Calculated values of basal-plane product of resistivity and mean free path and Drude plasma energy for crystals of space group I4_1/amd

Calculated basal-plane product of resistivity and mean free path and Drude plasma energy of 13 crystals of space group I4_1/amd are collected in the table. All values were obtained with PBEsol in the unnamed plane-wave code.

| crystal | basal-plane product of resistivity and mean free path (×10⁻¹⁶ Ω m²) | Drude plasma energy (eV) |
|---|---|---|
| TiAl | 25.89 | 2.79 |
| SrSi2 | 21.73 | 3.58 |
| CaSi2 | 18.96 | 4.03 |
| NbAl | 18.42 | 4.25 |
| Ti2N | 15.94 | 3.05 |
| LaGa2 | 15.24 | 3.77 |
| Sc2N | 15.06 | 2.80 |
| TiAg | 13.36 | 3.92 |
| LaSi2 | 12.28 | 5.29 |
| NbCu | 11.26 | 4.90 |
| AlAg | 8.11 | 8.01 |
| Al2N | 7.66 | 5.74 |
| MoB2 | 5.37 | 7.16 |

The Drude plasma energy spans from 2.79 eV for TiAl to 8.01 eV for AlAg. The Drude plasma energy mostly decreases as the basal-plane product of resistivity and mean free path increases. Compared with Sc2N, CaSi2 has a larger basal-plane product of resistivity and mean free path (18.96 ×10⁻¹⁶ Ω m² against 15.06 ×10⁻¹⁶ Ω m²) but a higher Drude plasma energy (4.03 eV against 2.80 eV), contrary to the trend.